Point defects in crystals that contain nickel: maximum atomic spin moment and density of states near the Fermi level

This page lists the maximum atomic spin moment and density of states near the Fermi level of 10 point defects in crystals that contain nickel. I calculated all values with SCAN in VASP. The crystal structures were relaxed with PBEsol before these calculations.

| crystal | crystal structure | defect | max. spin moment of an atom (μB) | DOS within 0.4 eV of the Fermi level (states/eV per atom) |
|---|---|---|---|---|
| TiNi4Mo | F-43m | Mo-on-Ti antisite, cell of 24 atoms | 0.7 | 1.01 |
| NiPd | WC type | Ni vacancy, cell of 35 atoms | 1.2 | 0.80 |
| NiS2 | Pa-3 | Pt-doped, cell of 24 atoms | 1.4 | 0.30 |
| Al2CoNi3 | P4mm | Ni vacancy (site 2 of 3), cell of 23 atoms | 1.6 | 0.54 |
| CoNiCu | I4mm | Co vacancy, cell of 26 atoms | 2.0 | 0.80 |
| Fe3Co2Ni3 | P-4m2 | 16.7% Zn | 2.9 | 0.58 |
| FeNi3 | Cu3Au type | 12.5% Zn | 3.1 | 0.56 |
| MnCo4Ni3 | P-4m2 | 25% Fe | 3.4 | 0.78 |
| MnNi6Pd | P4/mmm | 16.7% Zn | 3.6 | 0.83 |
| MnNi2Si | Heusler | Ni vacancy, cell of 31 atoms | 3.7 | 0.54 |

I see no clear relation between density of states near the Fermi level and maximum atomic spin moment in this table. For the crystals that contain manganese, 3 in all, the maximum atomic spin moment averages 3.6 μB. For the remaining ones it averages 1.8 μB.